# Maximum gap near the Fermi level and maximum atomic spin moment of point defects in crystals that contain silicon

Below are maximum gap near the Fermi level and maximum atomic spin moment of 14 point defects in crystals that contain silicon. All values come from PBE calculations in VASP.

```
crystal	crystal structure	defect	max. gap near the Fermi level (eV)	max. spin moment of an atom (μB)
Mg2SiGeO6	R3	Mg vacancy (site 1 of 2), cell of 39 atoms	4.16	0.21
SiGeO4	Cc	25% Al	3.81	0.17
SiGe3O8	P2	In-doped, cell of 24 atoms	1.86	0.18
HfTiSi2O8	I-4m2	N-doped, cell of 36 atoms	1.22	0.52
Zr2TiSiO8	I-4m2	Sb-doped, cell of 48 atoms	2.19	0.20
Si3GeO8	P2/m	N-doped, cell of 48 atoms	2.47	0.54
MgZnSi2N4	P2_1	N vacancy (site 1 of 4), cell of 31 atoms	1.74	0.14
Si2GeO6	C2	4.17% N	2.82	0.56
SiC7	P-42m	H interstitial, +0.8% biaxial strain in the (001) plane, cell of 33 atoms	1.00	0.31
SiSeS	–	As-doped, sheet, cell of 36 atoms	0.30	0.11
Mg4SiGeO8	Ima2	Na-doped, cell of 28 atoms	3.59	0.20
SiSnC2	P3m1	11.1% Bi	0.66	0.24
Si3Ge3N8	R3	N vacancy (next to 3 Si), cell of 27 atoms	1.65	0.10
Mg2SiSnN4	I-4	Si vacancy, cell of 39 atoms	0.92	0.54
```

No clear link between the maximum atomic spin moment and the maximum gap near the Fermi level appears here. The maximum gap near the Fermi level ranges from 0.30 eV for As-doped SiSeS to 4.16 eV for the Mg vacancy in Mg2SiGeO6. The mean maximum gap near the Fermi level is 2.91 eV for the 7 crystals that contain germanium and 1.15 eV for the remainder.